Here we look at 8 point defects in crystals that contain caesium. Their maximum atomic spin moment and maximum gap near the Fermi level were calculated with PBE, using CP2K 2026.2, and are collected in the table. The structures were not relaxed with the same method: that step was done earlier with r2SCAN.

```
crystal     crystal structure                               defect  max. spin moment of an atom (μB)  max. gap near the Fermi level (eV)
CsAuO                  I4/mmm                                25% F                               0.3                               0.842
Cs4AgAu3O4               Fmm2           Pb-doped, cell of 36 atoms                               0.7                               0.999
Cs2MnTe2                 C2/c            K-doped, cell of 30 atoms                               4.5                               1.854
CsRbKCrF6               F-43m  Cs-on-Rb antisite, cell of 40 atoms                               3.0                               2.674
Cs2PtC2                 P-3m1         Cs vacancy, cell of 29 atoms                               0.1                               1.317
Cs2ReCl6                Fm-3m         Cs vacancy, cell of 35 atoms                               2.3                               1.042
CsCl                rock salt         Cl vacancy, cell of 31 atoms                               0.2                               4.091
CsLi3S2                 P-3m1            P-doped, cell of 36 atoms                               0.9                               1.811
```

In this set, no crystal has a maximum atomic spin moment above that of K-doped Cs2MnTe2 (4.5 μB), and none has one below that of the Cs vacancy in Cs2PtC2 (0.1 μB). Comparing the maximum atomic spin moment and the maximum gap near the Fermi level column, we find no clear trend between them.